## The Poisson's ratio, c-axis product of resistivity and mean free path and elastic constant C12 of crystals of space group P4/mmm that contain molybdenum compared

In the table that follows, each of 9 crystals of space group P4/mmm that contain molybdenum is listed with its Poisson's ratio, c-axis product of resistivity and mean free path and elastic constant C12, as calculated in the unnamed code with PBEsol.

```
crystal   Poisson's ratio  c-axis product of resistivity and mean free path (×10⁻¹⁶ Ω m²)  C12 (GPa)
NbMo3              0.3105                                                           7.583      221.3
AgMo3              0.3559                                                          14.405      188.9
NbMoSi4            0.1841                                                          51.637      149.7
AlRu2Mo3           0.2931                                                          22.691       81.7
InMo3              0.3190                                                          20.087      168.9
HfMoSi4            0.1956                                                          29.816      123.8
TaNb2Mo3           0.3304                                                           7.207      147.4
Al2RhMo            0.2811                                                           6.045       81.5
Ta3Mo              0.3771                                                           4.648      193.1
```

As a rule, though not without exceptions, a larger c-axis product of resistivity and mean free path goes together with a lower Poisson's ratio in this table. One exception is AgMo3 compared with Al2RhMo. Its c-axis product of resistivity and mean free path of 14.405 ×10⁻¹⁶ Ω m² exceeds the 6.045 ×10⁻¹⁶ Ω m² of Al2RhMo, while its Poisson's ratio of 0.3559 is higher than the 0.2811 of Al2RhMo. The Poisson's ratio ranges from 0.1841 for NbMoSi4 up to 0.3771 for Ta3Mo.